Calculated density, maximum zone-centre phonon frequency without LO shift and minimum optical phonon frequency of crystals of four elements

Listed below are the density, maximum zone-centre phonon frequency without LO shift and minimum optical phonon frequency of 15 crystals of four elements. All values were obtained from calculations with PET-OMat-S in UPET.

```
crystal	density (g/cm³)	max. phonon at Γ, no LO shift (cm⁻¹)	min. optical phonon at Γ (cm⁻¹)
Sc2AlFeO6 (R-3)	4.17	663.0	182.8
YSc2InN4 (Cmmm)	5.70	598.8	112.5
CoNiPI (P3m1)	5.66	398.3	82.0
HfSi4GeN8 (Pm)	4.70	1045.6	64.9
LuHfNbAl (Pmm2)	9.33	250.3	60.2
TiTaNb2O8 (Pmmm)	6.29	724.4	19.1
TiTaSiGe (Pmmm)	8.50	354.1	-35.4
Zn4HgSnS6 (P-3m1)	5.66	269.9	-76.3
InAgB2C2 (P-3m1)	6.53	980.9	-97.4
TiTaNb2Ir8 (R3m)	16.55	277.3	-99.1
NbFeSn2O6 (Pmm2)	5.57	820.1	-107.6
InGeSbSe4 (I-4m2)	5.63	183.4	-151.6
CaTi2PbS6 (P4/mmm)	4.13	394.0	-170.2
AlFeBi2O6 (P4/mmm)	8.93	716.2	-186.7
TiNbV2O8 (Cmmm)	4.63	714.5	-942.4
```

Of the crystals listed, Sc2AlFeO6 has the highest minimum optical phonon frequency, at 182.8 cm⁻¹, and TiNbV2O8 the lowest, at -942.4 cm⁻¹. In this set of crystals, the minimum optical phonon frequency shows no clear dependence on the density. In the table of phonon frequencies, imaginary frequencies are listed as negative numbers. Where they are present, the structure is taken to be unstable in the given form.